## Numerical results for films that contain calcium: ionisation energy, surface energy and electron affinity

The table lists the calculated ionisation energy, surface energy and electron affinity of 8 films that contain calcium. All values were obtained with PBEsol in VASP 6.6.1.

```
crystal           crystal structure    film  ionisation energy (eV)  surface energy (J/m²)  electron affinity (eV)
Ca3SnH2(110)                   Cmcm  13.8 Å                    2.87                  0.883                   2.735
Ca2BrN(11-20)                  R-3m   5.5 Å                    2.94                  0.958                   2.315
CaCuP(11-20)               P6_3/mmc   4.0 Å                    3.84                  1.197                   2.895
CaMg2Bi2(0001)                P-3m1   7.6 Å                    3.92                  0.560                   3.249
CaAgSb(010)                    Pnma   4.6 Å                    3.98                  0.819                   3.460
CaAgAs(11-20)              P6_3/mmc   4.4 Å                    4.08                  0.895                   3.586
CaGaAgSb2(11-20)               P3m1   4.5 Å                    4.62                  0.434                   3.568
KCaCO3F(11-20)                P-6m2   5.1 Å                    5.73                  0.444                   1.632
```

The surface energy is highest for CaCuP(11-20), at 1.197 J/m², and lowest for CaGaAgSb2(11-20), at 0.434 J/m². Ordering the crystals by surface energy shows that the ionisation energy is generally lower where the surface energy is higher. CaCuP(11-20) and Ca3SnH2(110) depart from this tendency. The surface energy of CaCuP(11-20) is higher (1.197 J/m² against 0.883 J/m²), but its ionisation energy is higher (3.84 eV against 2.87 eV). A further exception concerns CaAgAs(11-20) and CaMg2Bi2(0001): CaAgAs(11-20) has the higher surface energy (0.895 J/m² against 0.560 J/m²), yet its ionisation energy is higher (4.08 eV against 3.92 eV). Ca3SnH2(110) and CaAgAs(11-20) have nearly the same surface energy (0.883 J/m² and 0.895 J/m²) but clearly different ionisation energies (2.87 eV and 4.08 eV).